The table below lists the calculated effective hole mass and electronic permittivity of 7 crystals of space group P4/nmm that contain oxygen. All values were obtained with PBEsol in VASP 6.6.1.

```
crystal,hole mass (mₑ),electronic relative permittivity
YClO,0.930,4.43
LaCuSeO,0.539,8.37
LaIO,0.654,4.93
LaCuSO,0.721,7.70
Li2TiGeO5,1.512,3.78
CsLaMoO5,2.829,3.60
Li2TiSiO5,1.497,3.60
```

The table points to an inverse tendency: the electronic permittivity mostly declines as the effective hole mass grows. The tendency does not hold everywhere. For LaCuSO, the effective hole mass is 0.721 mₑ, above the 0.654 mₑ of LaIO, but the electronic permittivity of LaCuSO, 7.70, is higher than that of LaIO, 4.93. Those 4 crystals that contain lanthanum average 6.15 in electronic permittivity, while the remaining ones average 3.94.